The table below lists band gaps for 10 crystals of space group R3. These are calculated values, obtained with r2SCAN0 using VASP. Before these calculations, the structures had been relaxed with a different method, PBE. The mean atomic mass is listed for reference. It is fixed by the formula rather than computed.

| crystal | band gap (eV) | mean atomic mass (u) |
|---|---|---|
| ScInBi2O6 | 5.1 | 67.4 |
| LaScAlBiO6 | 4.7 | 51.6 |
| YScAlBiO6 | 4.6 | 46.6 |
| ScAlGaBiO6 | 5.3 | 44.7 |
| Y2ScInO6 | 6.4 | 43.4 |
| ScGa2InO6 | 5.3 | 39.5 |
| Li2TaNbO6 | 6.1 | 38.4 |
| Ba3MgZn2B3O9F3 | 6.5 | 38.1 |
| Ba3Mg2ZnB3O9F3 | 6.6 | 36.2 |
| Mg2TiSiO6 | 6.2 | 22.1 |

Of all the entries, Ba3Mg2ZnB3O9F3 comes out with the largest band gap (6.6 eV) and YScAlBiO6 with the smallest (4.6 eV). On the whole, the mean atomic mass goes down as the band gap goes up: where the band gap is larger, the mean atomic mass is usually lower. An example that does not fit is ScInBi2O6 against YScAlBiO6: 5.1 eV against 4.6 eV in band gap, but 67.4 u against 46.6 u in mean atomic mass, so the mean atomic mass of ScInBi2O6 is higher. If you take only the 4 crystals that contain bismuth, their mean band gap is 4.9 eV. For the others it is 6.2 eV.